Shear modulus, elastic constant C44 and Poisson's ratio were calculated for 8 crystals of space group R-3m that contain nitrogen with r2SCAN in VASP 6.6.1 and are collected below.

| crystal | shear modulus (GPa) | C44 (GPa) | Poisson's ratio |
|---|---|---|---|
| Sc3AlN4 | 157.9 | 151 | 0.2141 |
| YSc2AlN4 | 133.0 | 137 | 0.2351 |
| Sc3InN4 | 137.2 | 117 | 0.2255 |
| YSc2GaN4 | 104.3 | 101 | 0.2779 |
| Y3GaN4 | 68.6 | 83 | 0.3278 |
| MgSn3C4N8 | 24.5 | 19 | 0.3474 |
| CaCN2 | 20.0 | 6 | 0.3799 |
| Ca3MgC4N8 | 21.7 | 6 | 0.3776 |

Crystals with a higher shear modulus mostly have a higher elastic constant C44 as well. Sc3InN4 vs YSc2AlN4: the shear modulus of Sc3InN4 is higher (137.2 GPa vs 133.0 GPa), its elastic constant C44 lower (117 GPa vs 137 GPa). Contrary to the trend. Mean elastic constant C44: 10 GPa for the 3 crystals that contain carbon, 118 GPa for the others.